## Results for crystals of two elements: formation energy, volume per atom and density

Scope: 13 crystals of two elements. Quantities: formation energy, volume per atom and density. Method: PET-OMat-S, run in UPET. The column for mean atomic mass follows directly from each formula and involves no calculation of the crystal.

| crystal | formation energy (eV/atom) | volume per atom (Å³) | density (g/cm³) | mean atomic mass (u) |
|---|---|---|---|---|
| Ge3C2 (Cm) | 0.5864 | 14.2 | 5.669 | 48.38 |
| PtRu (WC type) | 0.1140 | 14.7 | 16.729 | 148.07 |
| PtIr (R-3m) | 0.0786 | 15.0 | 21.406 | 193.65 |
| Mn2C (I4/mcm) | 0.0573 | 8.6 | 7.873 | 40.63 |
| Si3Ge7 (R3m) | 0.0160 | 22.7 | 4.333 | 59.27 |
| WMo (I4_1/amd) | −0.0075 | 16.0 | 14.532 | 139.90 |
| TaMo7 (P2/m) | −0.0493 | 16.1 | 11.019 | 106.57 |
| Ag3Pd (Cmmm) | −0.0600 | 17.1 | 10.470 | 107.51 |
| Ca3Ag (Cu3Au type) | −0.0620 | 32.7 | 2.896 | 57.03 |
| AgAu (P4/mmm) | −0.0738 | 17.8 | 14.216 | 152.42 |
| TiGe2 (P6/mmm) | −0.1041 | 16.5 | 6.461 | 64.38 |
| Au2P3 (C2/m) | −0.1546 | 19.4 | 8.352 | 97.37 |
| Nb3Sn (Pm-3n) | −0.1759 | 18.9 | 8.718 | 99.36 |

As a rule, the mean atomic mass is higher for the crystals whose density is higher. The tendency does not hold for Mn2C and Si3Ge7. Although Mn2C has the higher density, 7.873 g/cm³ against 4.333 g/cm³, its mean atomic mass of 40.63 u is lower than the 59.27 u of Si3Ge7. Si3Ge7 has the heavier atoms but is the less dense of the two. The reason is the room its atoms take up, with a volume per atom of 22.7 Å³ against 8.6 Å³ for Mn2C. Density is mean atomic mass over volume per atom, so the larger volume outweighs the higher mass. Mean density: 5.488 g/cm³ for the 3 crystals that contain germanium, 11.621 g/cm³ for the rest. The density ranges from 2.896 g/cm³ for Ca3Ag to 21.406 g/cm³ for PtIr.